For 6 gold-doped crystals, the change in volume per atom and distance to the site's neighbours were calculated with r2SCAN+rVV10 using VASP. The results are given in the table below.

\begin{tabular}{lrrrr}
\hline
crystal & crystal structure & defect & change in volume (\%) & mean distance to neighbours (Å) \\
\hline
HfS2 & CdI2 type & Au-doped, cell of 27 atoms & -0.299 & 2.53 \\
GeSb2Te3S & R3m & Au-doped, cell of 28 atoms & -0.109 & 2.63 \\
ZrSe2 & CdI2 type & Au-doped, cell of 27 atoms & -0.551 & 2.67 \\
MgNi & CsCl type & Au-doped, cell of 32 atoms & 1.860 & 2.68 \\
PdSe & NiAs type & Au-doped, cell of 36 atoms & 0.830 & 2.75 \\
Ti2Al2RhRu3 & P4/mmm & Au-doped, cell of 32 atoms & 1.014 & 2.87 \\
\hline
\end{tabular}

When the crystals were compared pairwise, the one with the larger distance to the site's neighbours usually also had the larger change in volume per atom. An exception was Au-doped ZrSe2, whose distance to the site's neighbours of 2.67 Å exceeded the 2.53 Å of Au-doped HfS2, while its change in volume per atom of -0.551 % was smaller than the -0.299 % of Au-doped HfS2. The largest distance to the site's neighbours in the set belonged to Au-doped Ti2Al2RhRu3, at 2.87 Å, while Au-doped HfS2 had the smallest distance to the site's neighbours, at 2.53 Å.